**Calculated values of band gaps for crystals of three elements**

Calculations with PBE in GPAW yield the band gaps for 9 crystals of three elements. These values make up the table. Before these calculations, the structures were relaxed with rev-vdW-DF2. No calculation enters the mean atomic mass. It is derived from the formula of each crystal.

| crystal | structure | band gap (eV) | mean atomic mass (u) |
|---|---|---|---|
| NbWS4 | P-6m2 | 0.00 | 67.50 |
| MoBr2O2 | Cc | 1.07 | 57.55 |
| B2AsN | P-6m2 | 0.37 | 27.64 |
| LiSbO2 | P4mm | 1.37 | 40.17 |
| GeSn3Te8 | P2/m | 0.00 | 120.80 |
| GeSnSe2 | Pma2 | 0.43 | 87.32 |
| TiWSe4 | P-6m2 | 0.00 | 91.27 |
| CdSnSe2 | P4mm | 0.00 | 97.27 |
| B2CO | P3m1 | 1.39 | 12.41 |

Averaged over the 3 crystals that contain oxygen, the band gap is 1.28 eV. For the remaining crystals the mean is 0.13 eV. The band gap and the mean atomic mass broadly run in opposite directions. One exception is MoBr2O2. Its band gap of 1.07 eV exceeds the 0.37 eV of B2AsN, but its mean atomic mass (57.55 u) is higher than that of B2AsN (27.64 u).